**Results for crystals of three elements: Fermi velocity and net spin moment per atom**

Entries: 10 crystals of three elements. Columns: Fermi velocity and net spin moment per atom, as calculated with PBE in GPAW 26.7.0. Geometries come from an earlier relaxation with PBEsol. The atomic mass column is taken from the formula and was not calculated.

| crystal | mean atomic mass (u) | mean Fermi velocity (×10⁵ m/s) | net moment per atom (μB) |
|---|---|---|---|
| MgCoO2 (R-3m) | 29 | 1.3 | 0.75 |
| TiCrN2 (P4/mmm) | 32 | 5.4 | 0.60 |
| Mn2PCl (P3m1) | 44 | 1.5 | 1.51 |
| Mn2ZnAl (P4/mmm) | 51 | 3.8 | 1.25 |
| Co2NiCu (I4/mmm) | 60 | 2.7 | 0.96 |
| CoNiCu (I4mm) | 60 | 3.3 | 0.72 |
| MnCoSb (half-Heusler) | 79 | 2.4 | 1.07 |
| FeCoPt (P3m1) | 103 | 2.8 | 1.54 |
| MnCoPb (half-Heusler) | 107 | 2.7 | 1.16 |
| NiPd2Pt (Pmm2) | 117 | 2.5 | 0.42 |

Of all entries, FeCoPt has the largest net spin moment per atom at 1.54 μB, while NiPd2Pt has the smallest at 0.42 μB. The net spin moment per atom and the Fermi velocity show no clear relation in this table. Crystals that contain nickel, 3 in all, show a mean net spin moment per atom of 0.70 μB. For the others the mean is 1.13 μB.